Density of states near the Fermi level and maximum atomic spin moment across point defects in crystals that contain manganese

For 14 point defects in crystals that contain manganese the table gives density of states near the Fermi level and maximum atomic spin moment, each value calculated at the LDA level with GPAW. Before any of this, the structures had been relaxed with a different method, PBEsol.

\begin{tabular}{lrrrr}
\hline
crystal & crystal structure & defect & DOS within 0.4 eV of the Fermi level (states/eV per atom) & max. spin moment of an atom (μB) \\
\hline
MnAg2SiO4 & P-3m1 & 25\% Pb, +3\% biaxial strain in the (0001) plane & 0.253 & 2.56 \\
LiMnAs & P4/nmm & As vacancy, cell of 23 atoms & 0.395 & 3.33 \\
MnInH3 & R3m & 25\% Fe & 0.421 & 0.75 \\
MnB2 & P6/mmm & B interstitial, cell of 25 atoms & 0.422 & 1.94 \\
MnCo2Sn & Heusler & 25\% Ga & 0.558 & 3.08 \\
MnPtSn & half-Heusler & 25\% Ir & 0.666 & 3.32 \\
MnNi2Sn & Heusler & 25\% In & 0.685 & 3.27 \\
Mn2AlB2 & Cmmm & 25\% C & 0.694 & 0.69 \\
Mn3CuAs2 & P4mm & 25\% P & 0.702 & 2.93 \\
Mn3Si & Fm-3m & 16.7\% Co & 0.791 & 2.06 \\
BaMn2Sb2 & I4/mmm & 25\% Mo & 0.797 & 3.16 \\
Mn3AlN & Pm-3m & 25\% C & 0.856 & 0.98 \\
MnPt3 & Cu3Au type & 25\% Co & 1.079 & 3.51 \\
Mn2Co21B6 & Fm-3m & Mn interstitial, cell of 30 atoms & 1.145 & 2.15 \\
\hline
\end{tabular}

If you run down the column, MnPt3 with 25% Co has the largest maximum atomic spin moment at 3.51 μB, and Mn2AlB2 with 25% C has the smallest at 0.69 μB. Knowing the maximum atomic spin moment of a crystal here doesn't tell you much about its density of states near the Fermi level, since the two aren't related in any obvious way. Averaged over the 3 crystals that contain boron, the maximum atomic spin moment is 1.59 μB. For the remaining ones it is 2.63 μB.